**Defect formation energy and outward shift of the neighbours in scandium vacancies**

Here we collect the defect formation energy and outward shift of the neighbours of 19 scandium vacancies. The values come from calculations with SevenNet-0, run in SevenNet 0.13.0.

```
crystal        crystal structure                                                                 defect  defect formation energy (eV)  mean outward shift of neighbours (Å)
LaScO3                      Pnma                                           Sc vacancy, cell of 39 atoms                         12.86                                 0.128
Sc3InN4                   I4/mmm                             Sc vacancy (site 1 of 2), cell of 31 atoms                          7.50                                 0.140
MgScGaO4                     R3m                                           Sc vacancy, cell of 27 atoms                         12.85                                 0.302
ScGaIn2N4                   P3m1                                           Sc vacancy, cell of 31 atoms                          9.07                                 0.226
SrSc2O4                     Cmcm                                           Sc vacancy, cell of 41 atoms                         11.90                                 0.182
Sc5N4                       R-3m                             Sc vacancy (site 1 of 3), cell of 35 atoms                          2.49                                 0.124
ScAlN2                      Pmmm  Sc vacancy, +1.6% biaxial strain in the (100) plane, cell of 63 atoms                          6.29                                 0.054
YScCo4B4                  P4/mmm                                           Sc vacancy, cell of 39 atoms                          4.36                                -0.024
YSc3InN5                      Cm                             Sc vacancy (site 3 of 3), cell of 29 atoms                          6.93                                 0.181
Sc2AlBiO6                     R3                             Sc vacancy (site 1 of 2), cell of 39 atoms                          9.29                                 0.192
NaScO2                      R-3m                                           Sc vacancy, cell of 27 atoms                         12.91                                 0.243
Sc8Al2GaInN12                P-1                             Sc vacancy (site 1 of 4), cell of 23 atoms                          8.02                                 0.130
Sc2CO                       R-3m                                           Sc vacancy, cell of 27 atoms                          4.67                                 0.150
ScAgSn                     P-62m                                           Sc vacancy, cell of 26 atoms                          1.98                                -0.035
ScN                    rock salt                                           Sc vacancy, cell of 31 atoms                          3.97                                 0.127
Sc2AlN3                   I4/mmm                                           Sc vacancy, cell of 29 atoms                          7.69                                 0.128
CuScO2                      R-3m                                           Sc vacancy, cell of 27 atoms                          9.04                                 0.291
Sc5InN6                    P-3m1                             Sc vacancy (site 1 of 3), cell of 35 atoms                          7.13                                 0.166
Sc3C2F                     P-3m1                             Sc vacancy (6-fold site), cell of 23 atoms                          6.51                                 0.091
```

The outward shift of the neighbours ranges from -0.035 Å for the Sc vacancy in ScAgSn to 0.302 Å for the Sc vacancy in MgScGaO4. In most cases, a higher defect formation energy comes with a larger outward shift of the neighbours. The Sc vacancy in LaScO3 and the Sc vacancy in YSc3InN5 break the pattern. The defect formation energy is 12.86 eV for the Sc vacancy in LaScO3 and 6.93 eV for the Sc vacancy in YSc3InN5. The outward shift of the neighbours is 0.128 Å for the Sc vacancy in LaScO3 and 0.181 Å for the Sc vacancy in YSc3InN5, so that of the Sc vacancy in LaScO3 is smaller. The Sc vacancy in LaScO3 and the Sc vacancy in MgScGaO4 match closely in defect formation energy (12.86 eV, 12.85 eV). Yet the outward shift of the neighbours of the Sc vacancy in LaScO3 is 0.128 Å, while that of the Sc vacancy in MgScGaO4 is 0.302 Å. Among these crystals, 7 contain oxygen. Their mean outward shift of the neighbours is 0.213 Å. For the rest it is 0.109 Å.

The defect energies assume neutral defects. Atoms are exchanged with the pure elements.